In the table that follows, 6 crystals that contain aluminium are listed together with their band gap and effective electron mass. These values were not measured but calculated, with AK13 in VASP. Relaxation of the crystal structures had been carried out earlier, with PBEsol. Unlike the other columns, the mean atomic mass was not calculated but taken from the chemical formula.

| crystal | band gap (eV) | mean atomic mass (u) | electron mass (mₑ) |
|---|---|---|---|
| Li3Al2GaO6 (C2/m) | 6.6 | 20.04 | 0.7 |
| Li3AlGa2O6 (C2/m) | 5.8 | 23.60 | 0.6 |
| ScAl2InN4 (P3m1) | 2.4 | 33.72 | 0.4 |
| YAl2InN4 (P3m1) | 2.3 | 39.21 | 0.4 |
| AlInS2 (C2/c) | 1.0 | 51.48 | 0.2 |
| AlInSe2 (C2/c) | 0.6 | 74.94 | 0.3 |

Crystals with a higher mean atomic mass tended to have a smaller effective electron mass. One exception was AlInSe2: its mean atomic mass was higher than that of AlInS2 (74.94 u against 51.48 u), yet its effective electron mass, 0.3 mₑ, was larger than the 0.2 mₑ of AlInS2. The values of the effective electron mass spanned the range between AlInS2, with 0.2 mₑ, and Li3Al2GaO6, with 0.7 mₑ.